Computed maximum gap near the Fermi level, substitution energy, change in volume per atom and distance to the site's neighbours for point defects in crystals that contain sulfur

Below are 13 point defects in crystals that contain sulfur with their maximum gap near the Fermi level, substitution energy, change in volume per atom and distance to the site's neighbours. We computed them with rev-vdW-DF2, using VASP 6.6.1.

| crystal | crystal structure | defect | max. gap near the Fermi level (eV) | substitution energy (eV) | change in volume (%) | mean distance to neighbours (Å) |
|---|---|---|---|---|---|---|
| GeSnTeS | R3m | Bi-doped, cell of 28 atoms | 0.335 | 0.5 | 1.716 | 3.0349 |
| PtSn2S6 | C2/m | Br-doped, cell of 27 atoms | 0.835 | 0.4 | 1.539 | 2.7984 |
| Al8Se7S | Pm | Sb-doped, cell of 32 atoms | 0.814 | 2.7 | 0.911 | 2.6473 |
| WMo3S8 | Pmm2 | As-doped, cell of 24 atoms | 0.605 | 2.0 | -0.169 | 2.5378 |
| Mo4Se7S | P3m1 | W-doped, cell of 36 atoms | 0.654 | 0.4 | 0.057 | 2.5387 |
| SnS2 | CdI2 type | Te-doped, cell of 27 atoms | 0.896 | 0.9 | 2.799 | 2.8779 |
| GeSb2S4 | R3m | Ti-doped, cell of 28 atoms | 0.272 | -2.5 | -1.731 | 2.5020 |
| HfSnS4 | P3m1 | Cl-doped, cell of 24 atoms | 1.050 | -0.1 | -0.446 | 2.6642 |
| PtSnS4 | P3m1 | Ga-doped, cell of 24 atoms | 0.455 | 0.2 | -1.901 | 2.4920 |
| Sb2S3 | Pnma | I-doped, cell of 40 atoms | 1.004 | 0.9 | 2.243 | 3.0369 |
| WMoSeS3 | R3m | Br-doped, −1.5% biaxial strain in the (0001) plane, cell of 24 atoms | 0.551 | 1.1 | 0.665 | 2.6518 |
| Sc2Ge2S5 | P-3m1 | Ti-doped, cell of 36 atoms | 0.641 | 1.9 | -1.130 | 2.5368 |
| MoS2 | P6_3/mmc | Nb-doped, cell of 24 atoms | 0.531 | -0.5 | 0.288 | 2.4405 |

Where the change in volume per atom is larger, the distance to the site's neighbours is usually larger too. The trend fails for Nb-doped MoS2 and Cl-doped HfSnS4. Nb-doped MoS2 has the larger change in volume per atom of the two, 0.288 % against -0.446 %. Still, its distance to the site's neighbours is smaller, at 2.4405 Å against 2.6642 Å.